Calculated values of mean nearest-neighbour distance, formation energy and density are reported here for 13 crystals that contain tantalum. They were obtained with VASP at the PBEsol level. The mean atomic mass listed in the table is not a calculated quantity but follows directly from the chemical formula.

```
crystal,structure,mean nearest-neighbour distance (Å),mean atomic mass (u),formation energy (eV/atom),density (g/cm³)
TaPt2W5,P-4m2,2.5762,186.3,-0.074,19.636
Ta3Nb,P2/m,2.8270,158.9,0.000,14.964
Ta2B,CdI2 type,2.2384,124.2,-0.371,14.451
Ta4C3N,Fmm2,2.2340,96.7,-0.544,14.408
Ta4NbC5,R-3m,2.2188,87.7,-0.666,13.266
Ta4VC5,R-3m,2.1829,83.5,-0.619,13.133
TaNb,CsCl type,2.8373,136.9,0.000,12.931
TaAg2,P6_422,2.7772,132.2,0.506,12.914
HfTa3O8,C2/m,2.0261,70.8,-2.867,9.889
Ta2Nb5C7,C2/m,2.2153,65.0,-0.653,9.825
TaNb3B4,Pm-3m,2.2858,62.9,-0.649,8.741
TaNbMnO6,P4_2nm,1.9976,47.2,-2.548,6.785
K4TaInCl12,R-3m,2.5909,48.8,-1.634,2.857
```

On the whole, the formation energy tends to be higher where the mean nearest-neighbour distance is larger. K4TaInCl12 and Ta4C3N provide a counterexample. The mean nearest-neighbour distance of K4TaInCl12 is larger (2.5909 Å against 2.2340 Å), but the formation energy of K4TaInCl12 is lower (−1.634 eV/atom against −0.544 eV/atom). Ta4NbC5 and Ta4VC5 also run counter to the trend: although the mean nearest-neighbour distance of Ta4NbC5 is larger (2.2188 Å compared with 2.1829 Å), its formation energy, at −0.666 eV/atom, is lower than that of Ta4VC5, at −0.619 eV/atom. The values of mean nearest-neighbour distance span the interval between 1.9976 Å, for TaNbMnO6, and 2.8373 Å, for TaNb. With a mean nearest-neighbour distance of 2.5762 Å for TaPt2W5 and 2.5909 Å for K4TaInCl12, the two crystals are almost equal in this respect, but the formation energy is −0.074 eV/atom for TaPt2W5 and −1.634 eV/atom for K4TaInCl12.